For 7 point defects in crystals that contain oxygen, the maximum gap near the Fermi level and maximum atomic spin moment were calculated in VASP with PBE+D3, and the table collects the results. The geometries used here came from an earlier relaxation with PBE.

| crystal | crystal structure | defect | max. gap near the Fermi level (eV) | max. spin moment of an atom (μB) |
|---|---|---|---|---|
| SiO2 | C2 | Ga-doped, cell of 24 atoms | 5.169 | 0.2 |
| Si2GeO6 | C2 | Al-doped, cell of 36 atoms | 4.435 | 0.2 |
| AlGaO3 | R32 | 16.7% N | 2.344 | 0.5 |
| Al2O3 | Pbcn | Al vacancy, cell of 39 atoms | 4.904 | 0.4 |
| La2O3 | P-3m1 | N-doped, cell of 30 atoms | 2.498 | 0.5 |
| MgGeO3 | C2/m | Mg vacancy, cell of 29 atoms | 2.493 | 0.4 |
| NaNO3 | R32 | Si-doped, cell of 45 atoms | 2.792 | 0.2 |

The smallest maximum gap near the Fermi level in the table belonged to AlGaO3 with 16.7% N (2.344 eV), the largest to Ga-doped SiO2 (5.169 eV). A larger maximum atomic spin moment tended to go with a smaller maximum gap near the Fermi level. One exception was the Al vacancy in Al2O3: its maximum atomic spin moment was larger than that of Si-doped NaNO3 (0.4 μB against 0.2 μB), yet its maximum gap near the Fermi level was larger (4.904 eV against 2.792 eV).